Copper-doped crystals: density of states near the Fermi level and distance to the site's neighbours

This page collects calculated density of states near the Fermi level and distance to the site's neighbours for 13 copper-doped crystals. The calculations used r2SCAN as implemented in VASP 6.6.1.

| crystal | crystal structure | defect | DOS within 0.4 eV of the Fermi level (states/eV per atom) | mean distance to neighbours (Å) |
|---|---|---|---|---|
| Ni2B | I4/mcm | Cu-doped, cell of 24 atoms | 0.58 | 2.463 |
| CrB | Cmcm | Cu-doped, cell of 24 atoms | 0.61 | 2.200 |
| Zr2Ir | I4/mcm | Cu-doped, cell of 24 atoms | 1.05 | 2.806 |
| Ti3Au | Pm-3n | Cu-doped, cell of 32 atoms | 1.02 | 2.815 |
| AuPd | R-3m | Cu-doped, cell of 32 atoms | 0.68 | 2.788 |
| CoNiSi4 | Pmmn | Cu-doped, cell of 24 atoms | 0.17 | 2.369 |
| MnGaCo2 | Heusler | Cu-doped, cell of 32 atoms | 0.69 | 2.417 |
| IrRu5 | R32 | Cu-doped, cell of 24 atoms | 0.85 | 2.675 |
| LiPd2Sn | Heusler | Cu-doped, cell of 32 atoms | 0.36 | 2.682 |
| AuPt3 | Cu3Au type | Cu-doped, cell of 32 atoms | 0.98 | 2.758 |
| AlNi3 | Cu3Au type | Cu-doped, cell of 32 atoms | 0.63 | 2.510 |
| CoIrSi4 | P4/mmm | Cu-doped, cell of 24 atoms | 0.26 | 2.430 |
| PtRu2 | R32 | Cu-doped, cell of 24 atoms | 1.08 | 2.713 |

At the two ends of the distance to the site's neighbours range are Cu-doped Ti3Au, with 2.815 Å, and Cu-doped CrB, with 2.200 Å. The density of states near the Fermi level and the distance to the site's neighbours tend to rise together: where the density of states near the Fermi level is higher, the distance to the site's neighbours is usually larger. The tendency does not hold for Cu-doped MnGaCo2 and Cu-doped LiPd2Sn. With a density of states near the Fermi level of 0.69 states/eV per atom against 0.36 states/eV per atom, Cu-doped MnGaCo2 still has a distance to the site's neighbours of 2.417 Å, which is smaller than the 2.682 Å of Cu-doped LiPd2Sn. A further case is Cu-doped CrB against Cu-doped CoIrSi4: density of states near the Fermi level of 0.61 states/eV per atom for Cu-doped CrB and 0.26 states/eV per atom for Cu-doped CoIrSi4, so Cu-doped CrB has the higher density of states near the Fermi level, whereas the distance to the site's neighbours of Cu-doped CrB is smaller (2.200 Å against 2.430 Å). Crystals that contain gold (3 of them) average 2.787 Å in distance to the site's neighbours, compared with 2.526 Å for the remaining entries.